**Fermi velocity and density of states near the Fermi level for a set of crystals with the Heusler structure**

For each of 12 crystals with the Heusler structure, the table shows the Fermi velocity and density of states near the Fermi level. These figures were computed with PBEsol, using FLEUR.

| crystal | mean Fermi velocity (×10⁵ m/s) | DOS within 0.2 eV of the Fermi level (states/eV per atom) |
|---|---|---|
| Lu2MgIn | 3.63 | 0.676 |
| ZrGaNi2 | 3.32 | 0.791 |
| ScAlPd2 | 6.36 | 0.474 |
| Ti2TaW | 4.04 | 1.770 |
| TaMn2Al | 2.31 | 0.761 |
| Al2CoPt | 5.06 | 0.421 |
| InAg2Ge | 9.38 | 0.479 |
| HfZnCu2 | 6.13 | 0.325 |
| HfInCu2 | 7.28 | 0.323 |
| TiV2W | 3.79 | 1.674 |
| VCo2Sn | 1.48 | 1.206 |
| BePt2Ge | 6.38 | 0.501 |

Ti2TaW has the highest density of states near the Fermi level in the table, 1.770 states/eV per atom. The lowest density of states near the Fermi level belongs to HfInCu2, at 0.323 states/eV per atom. The Fermi velocity mostly runs against the density of states near the Fermi level. A higher density of states near the Fermi level usually comes with a lower Fermi velocity.

Ti2TaW and TaMn2Al go against this. Although Ti2TaW has the higher density of states near the Fermi level of the two (1.770 states/eV per atom and 0.761 states/eV per atom), its Fermi velocity of 4.04 ×10⁵ m/s is higher than the 2.31 ×10⁵ m/s of TaMn2Al. InAg2Ge and HfZnCu2 also go against the tendency. InAg2Ge has the higher density of states near the Fermi level (0.479 states/eV per atom against 0.325 states/eV per atom), yet its Fermi velocity is higher than that of HfZnCu2: 9.38 ×10⁵ m/s against 6.13 ×10⁵ m/s.